## Calculated band gaps for crystals of space group P2_1

I ran r2SCAN calculations in VASP for 7 crystals of space group P2_1, and the table collects the resulting band gaps. Before these calculations, the structures had been relaxed with a different method, PBE. Keep in mind that the average atomic mass is simply worked out from the formula and involves no calculation of the crystal.

| crystal | mean atomic mass (u) | band gap (eV) |
|---|---|---|
| NaBiP2Se6 | 76.77 | 1.97 |
| CoIrSi2 | 76.83 | 0.00 |
| KBiP2Se6 | 78.39 | 2.08 |
| RbBiP2Se6 | 83.02 | 2.18 |
| Ru2BSb | 83.68 | 0.00 |
| CsBiP2Se6 | 87.77 | 2.22 |
| CoIrSiGe | 87.97 | 0.00 |

The band gap does not say much about the mean atomic mass here. The two do not follow any clear pattern. The mean band gap is 2.11 eV for the 4 crystals that contain selenium and 0.00 eV for all the others.